Below are calculated values of the elastic constant C12, elastic constant C11 and elastic constant C13 for 17 crystals of four elements, obtained with PET-OMat-S in UPET.

| crystal | C12 (GPa) | C11 (GPa) | C13 (GPa) |
|---|---|---|---|
| Ga2FePt4Re (R-3m) | 206.95 | 232.58 | 157.7 |
| Be2AlGaIr4 (R-3m) | 160.18 | 379.67 | 169.9 |
| Sc2Ga2InN5 (R3m) | 139.08 | 349.98 | 88.6 |
| Ta2Nb2WB5 (R-3m) | 131.28 | 449.11 | 168.8 |
| Ti2VSiC4 (P3m1) | 127.99 | 278.14 | 134.0 |
| Sc2AlInN4 (P3m1) | 111.48 | 227.06 | 107.6 |
| LaTiBi2O6 (R3) | 93.44 | 149.41 | 65.2 |
| YSc2GaN4 (I4/mmm) | 80.78 | 295.19 | 125.4 |
| LaYGa4Rh6 (P6/mmm) | 78.80 | 224.81 | 99.1 |
| FeCuSbAs (P3m1) | 69.65 | 132.65 | 63.4 |
| Li2IrWO6 (R-3) | 67.90 | 256.27 | 122.6 |
| Al4As2PN (P-42m) | 66.76 | 134.67 | 65.4 |
| InAgAu4Sn6 (P3m1) | 56.64 | 68.64 | 48.2 |
| Ti2Ta2Al5Ni (P4mm) | 52.53 | 248.91 | 107.4 |
| CsNaSnN2 (P-4m2) | 43.06 | 65.25 | 18.2 |
| ZnAlSbTe (R3m) | 29.05 | 83.16 | 23.3 |
| NaAl2AgTe4 (I-4) | 27.51 | 45.60 | 28.9 |

Of all the crystals listed, Be2AlGaIr4 has the highest elastic constant C13 (169.9 GPa) and CsNaSnN2 the lowest (18.2 GPa). On the whole, crystals with a higher elastic constant C13 also tend to have a higher elastic constant C11, although the trend is not without exceptions.

Ga2FePt4Re and Sc2Ga2InN5 go against this tendency: with an elastic constant C13 of 157.7 GPa, Ga2FePt4Re exceeds Sc2Ga2InN5 (88.6 GPa) in this respect, yet its elastic constant C11, 232.58 GPa, is lower than that of Sc2Ga2InN5, 349.98 GPa. The mean elastic constant C13 is 128.1 GPa among the 5 crystals that contain gallium and 79.4 GPa among those that do not.